# Films that contain strontium: band gap, surface energy and work function

This brief covers 11 films that contain strontium. The band gap, surface energy and work function in the table come from my PBEsol calculations in VASP 6.6.1.

| crystal | crystal structure | film | band gap (eV) | surface energy (J/m²) | work function (eV) |
|---|---|---|---|---|---|
| SrNi2Ge2(101) | I4/mmm | 3.8 Å | 0.000 | 1.166 | 4.5 |
| SrRuO3(100) | Pnma | 5.5 Å | 0.000 | 1.146 | 4.3 |
| BaSrRuO4(100) | I4mm | 5.8 Å | 0.000 | 1.141 | 3.2 |
| SrAlGa(11-20) | P-6m2 | 8.7 Å | 0.000 | 1.068 | 3.6 |
| SrPd2As2(100) | P4/nmm | 6.6 Å | 0.000 | 0.914 | 4.1 |
| SrGa4(100) | I4/mmm | 4.4 Å | 0.000 | 0.836 | 3.9 |
| SrPdPtAs2(110) | P4/nmm | 4.4 Å | 0.000 | 0.798 | 3.8 |
| Ba2SrPt3Sb3(10-10) | R32 | 9.1 Å | 0.000 | 0.766 | 3.4 |
| Sr2CuO3(001) | Immm | 6.3 Å | 0.000 | 0.643 | 2.2 |
| SrIn3(0001) | P6_3/mmc | 7.5 Å | 0.000 | 0.582 | 3.1 |
| SrMgCuSb2(11-20) | P3m1 | 6.7 Å | 0.000 | 0.503 | 3.5 |

On the whole, the work function follows the surface energy: a higher surface energy mostly comes with a larger work function. Compare BaSrRuO4(100) with SrPdPtAs2(110): BaSrRuO4(100) has the higher surface energy (1.141 J/m² versus 0.798 J/m²), but a work function (3.2 eV) that is smaller than that of SrPdPtAs2(110) (3.8 eV). The surface energy is highest for SrNi2Ge2(101) and lowest for SrMgCuSb2(11-20), at 1.166 J/m² and 0.503 J/m² respectively. The surface energy hardly differs between SrRuO3(100) (1.146 J/m²) and BaSrRuO4(100) (1.141 J/m²), while the work function does, at 4.3 eV against 3.2 eV.